Crystals of space group P3m1 that contain sulfur: lattice parameter a, formation energy, minimum direct gap and density

Listed below are the lattice parameter a, formation energy, minimum direct gap and density of 11 crystals of space group P3m1 that contain sulfur, as calculated in VASP with rev-vdW-DF2.

```
crystal,a (Å),formation energy (eV/atom),minimum direct gap (eV),density (g/cm³)
Hf4SeS7,3.63,-1.676,1.31,6.23
ZrHfSeS3,3.66,-1.625,1.02,5.38
Hf2Se3S,3.70,-1.442,1.20,7.18
Zr3Se5S,3.75,-1.424,0.85,5.24
HfPtS4,3.58,-1.094,1.37,6.66
ZrTiSn2Se4S4,3.70,-0.910,0.19,4.79
Mo2TeS3,3.26,-0.791,0.90,5.90
HfSn2Se3S3,3.73,-0.757,0.87,5.73
WMoTe2S2,3.35,-0.505,1.26,7.83
GaGe2SbS5,3.77,-0.420,0.54,4.42
Mo2Te3S,3.44,-0.405,0.56,7.23
```

Among these crystals, the lattice parameter a is largest for GaGe2SbS5 (3.77 Å) and smallest for Mo2TeS3 (3.26 Å). A tendency can be observed for the lattice parameter a to be smaller in crystals whose density is higher, though not without exceptions. The tendency does not hold for Hf2Se3S and Mo2TeS3. The density is 7.18 g/cm³ for Hf2Se3S and 5.90 g/cm³ for Mo2TeS3, but the lattice parameter a of Hf2Se3S, 3.70 Å, is larger than the 3.26 Å of Mo2TeS3.